**Calculated electronic permittivity, static permittivity and density of crystals that contain aluminium**

Listed here are 10 crystals that contain aluminium with their electronic permittivity, static permittivity and density. I obtained every value from PBEsol calculations run in VASP 6.6.1.

```
crystal     structure  electronic relative permittivity  static relative permittivity  density (g/cm³)
Al2InN3         P-3m1                              6.58                          25.5              6.0
GaAlN2         P4/mmm                              6.49                          30.5              5.8
Al6WO12           R-3                              4.30                          19.9              5.2
ScAl2InSe6         R3                             10.95                          22.6              5.1
YAlO3             R-3                              4.01                          15.4              4.9
ZnAlAsSe          R3m                              8.47                          11.0              4.5
Sc2Al3InN6       P31m                              5.85                          10.8              4.1
K2Al2Sb2O7      P-3m1                              3.21                           8.3              3.6
Al2Ga2AsP3         Cm                              9.84                          12.0              3.6
AlGa2P3         I-4m2                              9.82                          11.9              3.5
```

I see a general tendency for density and static permittivity to increase together. ZnAlAsSe goes against this. Its density is higher than that of Al2Ga2AsP3 (4.5 g/cm³ against 3.6 g/cm³), yet its static permittivity is lower (11.0 against 12.0).